The table lists the defect formation energy and density of states near the Fermi level of 18 point defects in crystals that contain aluminium, calculated with PBE in the unnamed plane-wave code.

```json
[
  {"crystal": "AlGaPN", "crystal structure": "Pmm2", "defect": "N vacancy, cell of 31 atoms", "defect formation energy (eV)": 2.364, "DOS within 0.4 eV of the Fermi level (states/eV per atom)": 0.1},
  {"crystal": "Al2Ga2AsN3", "crystal structure": "Cm", "defect": "N interstitial, cell of 33 atoms", "defect formation energy (eV)": 1.876, "DOS within 0.4 eV of the Fermi level (states/eV per atom)": 0.1},
  {"crystal": "AlGaAsN", "crystal structure": "P3m1", "defect": "H interstitial, cell of 37 atoms", "defect formation energy (eV)": -0.043, "DOS within 0.4 eV of the Fermi level (states/eV per atom)": 0.2},
  {"crystal": "AlCu", "crystal structure": "C2/m", "defect": "Cu-on-Al antisite (next to 5 Al and 6 Cu), cell of 30 atoms", "defect formation energy (eV)": 0.839, "DOS within 0.4 eV of the Fermi level (states/eV per atom)": 0.2},
  {"crystal": "MgAlAu2", "crystal structure": "P6_3/mmc", "defect": "Au-on-Al antisite, cell of 32 atoms", "defect formation energy (eV)": 0.807, "DOS within 0.4 eV of the Fermi level (states/eV per atom)": 0.2},
  {"crystal": "ZrHfAl4C5", "crystal structure": "R3m", "defect": "Al vacancy (site 1 of 4), cell of 32 atoms", "defect formation energy (eV)": 6.087, "DOS within 0.4 eV of the Fermi level (states/eV per atom)": 0.3},
  {"crystal": "AlCu3Ag3Sn", "crystal structure": "Pm", "defect": "Al vacancy, cell of 31 atoms", "defect formation energy (eV)": 1.570, "DOS within 0.4 eV of the Fermi level (states/eV per atom)": 0.3},
  {"crystal": "ScHf3Al12", "crystal structure": "P4mm", "defect": "Hf vacancy (site 2 of 3), cell of 31 atoms", "defect formation energy (eV)": 2.304, "DOS within 0.4 eV of the Fermi level (states/eV per atom)": 0.3},
  {"crystal": "Al2CoRu", "crystal structure": "Heusler", "defect": "Al-on-Co antisite, cell of 32 atoms", "defect formation energy (eV)": 0.659, "DOS within 0.4 eV of the Fermi level (states/eV per atom)": 0.3},
  {"crystal": "Al8CoCuRu2", "crystal structure": "P4/mmm", "defect": "N interstitial, cell of 25 atoms", "defect formation energy (eV)": -0.399, "DOS within 0.4 eV of the Fermi level (states/eV per atom)": 0.3},
  {"crystal": "TiNbAl6", "crystal structure": "Cmmm", "defect": "Al vacancy (site 2 of 3), cell of 47 atoms", "defect formation energy (eV)": 2.636, "DOS within 0.4 eV of the Fermi level (states/eV per atom)": 0.4},
  {"crystal": "TiAlWC", "crystal structure": "R3m", "defect": "Ti vacancy, cell of 27 atoms", "defect formation energy (eV)": 2.980, "DOS within 0.4 eV of the Fermi level (states/eV per atom)": 0.5},
  {"crystal": "Al4NiCu2", "crystal structure": "R3m", "defect": "Ni-on-Al antisite (site 2 of 4), cell of 28 atoms", "defect formation energy (eV)": -0.801, "DOS within 0.4 eV of the Fermi level (states/eV per atom)": 0.5},
  {"crystal": "Al5NiPt2Ru2", "crystal structure": "P4mm", "defect": "Al vacancy (next to 6 Al, 4 Pt and 4 Ru), cell of 39 atoms", "defect formation energy (eV)": 2.984, "DOS within 0.4 eV of the Fermi level (states/eV per atom)": 0.5},
  {"crystal": "Al2Mo", "crystal structure": "P4/mmm", "defect": "Mo vacancy, +0.75% biaxial strain in the (001) plane, cell of 47 atoms", "defect formation energy (eV)": 1.821, "DOS within 0.4 eV of the Fermi level (states/eV per atom)": 0.5},
  {"crystal": "Al3FeCo4", "crystal structure": "Im-3m", "defect": "Co vacancy, cell of 31 atoms", "defect formation energy (eV)": 1.369, "DOS within 0.4 eV of the Fermi level (states/eV per atom)": 0.5},
  {"crystal": "AlGa5Ru6", "crystal structure": "Pmmm", "defect": "Ru vacancy (next to 8 Ga), cell of 23 atoms", "defect formation energy (eV)": 0.452, "DOS within 0.4 eV of the Fermi level (states/eV per atom)": 0.7},
  {"crystal": "AlCo", "crystal structure": "P2_13", "defect": "Al-on-Co antisite, cell of 32 atoms", "defect formation energy (eV)": 1.200, "DOS within 0.4 eV of the Fermi level (states/eV per atom)": 0.8}
]
```

The values of defect formation energy span from 6.087 eV for the Al vacancy in ZrHfAl4C5 down to -0.801 eV for the Ni-on-Al antisite in Al4NiCu2. No clear trend links the defect formation energy to the density of states near the Fermi level here. Averaged over the 4 crystals that contain copper, the defect formation energy is 0.302 eV. The remaining crystals average 1.964 eV. The defects are neutral. For their energies, atoms are taken from or given to the pure elements.